Below are mean nearest-neighbour distance, maximum zone-centre phonon frequency without LO shift and band gap of 9 crystals of space group C222_1. None of the values is measured. They were computed in the unnamed code with r2SCAN. The formula determines the mean atomic mass. No calculation was involved.

| crystal | mean nearest-neighbour distance (Å) | max. phonon at Γ, no LO shift (cm⁻¹) | band gap (eV) | mean atomic mass (u) |
|---|---|---|---|---|
| TiO2 | 1.81 | 1017.1 | 3.8 | 27 |
| SiS2 | 2.13 | 564.1 | 3.0 | 31 |
| AlGa2AsN2 | 2.03 | 631.3 | 1.3 | 45 |
| SnO2 | 1.93 | 948.5 | 2.8 | 50 |
| Se2C | 1.99 | 662.4 | 1.0 | 57 |
| SiSe2 | 2.28 | 459.2 | 2.3 | 62 |
| GeSe2 | 2.37 | 294.9 | 1.5 | 77 |
| AlGa2Sb2As | 2.54 | 348.3 | 0.8 | 81 |
| SnSe2 | 2.54 | 253.2 | 1.2 | 92 |

The series SiSe2 2.28 Å, GeSe2 2.37 Å, SnSe2 2.54 Å changes one element, moving down its group. The mean nearest-neighbour distance increases every time. Sorting by maximum zone-centre phonon frequency without LO shift roughly reverses the order by mean nearest-neighbour distance. The crystals with a higher maximum zone-centre phonon frequency without LO shift mostly show a smaller mean nearest-neighbour distance. The trend fails for AlGa2Sb2As and GeSe2. By maximum zone-centre phonon frequency without LO shift, AlGa2Sb2As is ahead: 348.3 cm⁻¹ against 294.9 cm⁻¹. By mean nearest-neighbour distance, the result is larger for AlGa2Sb2As: 2.54 Å against 2.37 Å.